**Distance to the site's neighbours, density of states near the Fermi level and change in volume per atom of point defects in crystals that contain hafnium**

The table below lists 7 point defects in crystals that contain hafnium with their distance to the site's neighbours, density of states near the Fermi level and change in volume per atom. All values were calculated with r2SCAN+rVV10 in VASP.

| crystal | crystal structure | defect | mean distance to neighbours (Å) | DOS within 0.4 eV of the Fermi level (states/eV per atom) | change in volume (%) |
|---|---|---|---|---|---|
| Zr2HfTi2N5 | R3m | 20% S | 2.6010 | 0.437 | 10.43 |
| Zr3Hf2N5 | C2/m | 20% C | 2.2664 | 0.266 | 1.77 |
| Zr2HfCN2 | P-3m1 | P-doped, cell of 24 atoms | 2.4484 | 0.289 | 3.45 |
| Hf6C5N | C2/m | 16.7% Zr | 2.3259 | 0.130 | 0.85 |
| Hf2Au | I4/mmm | 25% Nb | 3.0374 | 0.732 | −2.76 |
| HfPtTe2S2 | Pm | Se-doped, cell of 24 atoms | 2.5999 | 0.158 | 0.74 |
| HfTe2 | CdI2 type | W-doped, cell of 27 atoms | 2.7961 | 0.349 | −2.56 |

The density of states near the Fermi level is highest for Hf2Au with 25% Nb (0.732 states/eV per atom) and lowest for Hf6C5N with 16.7% Zr (0.130 states/eV per atom). On the whole, a higher density of states near the Fermi level tends to come with a larger distance to the site's neighbours. Zr2HfTi2N5 with 20% S and W-doped HfTe2 go against this tendency. With a density of states near the Fermi level of 0.437 states/eV per atom, Zr2HfTi2N5 with 20% S is above W-doped HfTe2 (0.349 states/eV per atom), while the distance to the site's neighbours of Zr2HfTi2N5 with 20% S, 2.6010 Å, is smaller than that of W-doped HfTe2, 2.7961 Å.